**Computed density of states near the Fermi level and volume per atom, crystals of three elements**

The data set covers 8 crystals of three elements. Their density of states near the Fermi level and volume per atom are computed values, from LDA calculations run in VASP 6.6.1.

```
crystal,DOS within 0.2 eV of the Fermi level (states/eV per atom),volume per atom (Å³)
Nb5Co4W (P4/mmm),1.1,14.02
Cu2SeBr2 (Pmmm),0.7,25.06
Al3RhRu2 (P4/mmm),0.6,12.94
TaV4C5 (I4/mmm),0.5,9.16
VMoN (Imma),0.5,10.82
GaSbP2 (P3m1),0.4,23.29
Nb2VN3 (P-6m2),0.2,9.78
BeGeAs2 (R3m),0.1,19.22
```

The values of volume per atom span from 9.16 Å³ (TaV4C5) up to 25.06 Å³ (Cu2SeBr2). Within this table, density of states near the Fermi level and volume per atom show no clear relationship. Of the crystals in the table, 3 contain vanadium. Their mean volume per atom is 9.92 Å³, whereas the others average 18.91 Å³. Volumes from LDA tend to be slightly too small, which makes the densities slightly too high.